The table reports band gaps for 9 crystals of space group Pnma. These values were not measured but calculated, with LDA in GPAW 26.7.0. The geometries used here had been obtained beforehand by relaxation with rev-vdW-DF2. It should be kept in mind that the mean atomic mass follows from the formula and is not a calculated result.

| crystal | mean atomic mass (u) | band gap (eV) |
|---|---|---|
| SnI2 | 124 | 1.74 |
| Lu2S3 | 89 | 0.48 |
| Sb2Se3 | 96 | 0.74 |
| Sb2S3 | 68 | 1.13 |
| SnCl2 | 63 | 2.92 |
| PbF2 | 82 | 4.08 |
| SnTe | 123 | 0.00 |
| FeSe | 67 | 0.00 |
| SnBr2 | 93 | 2.25 |

A steady decline in the band gap is observed when a single element is replaced by its heavier group homologues (SnCl2 2.92 eV, SnBr2 2.25 eV, SnI2 1.74 eV). No clear relation between mean atomic mass and band gap is apparent in this table. A similar mean atomic mass does not imply a similar band gap, as shown by SnI2 (124 u, 1.74 eV) and SnTe (123 u, 0.00 eV).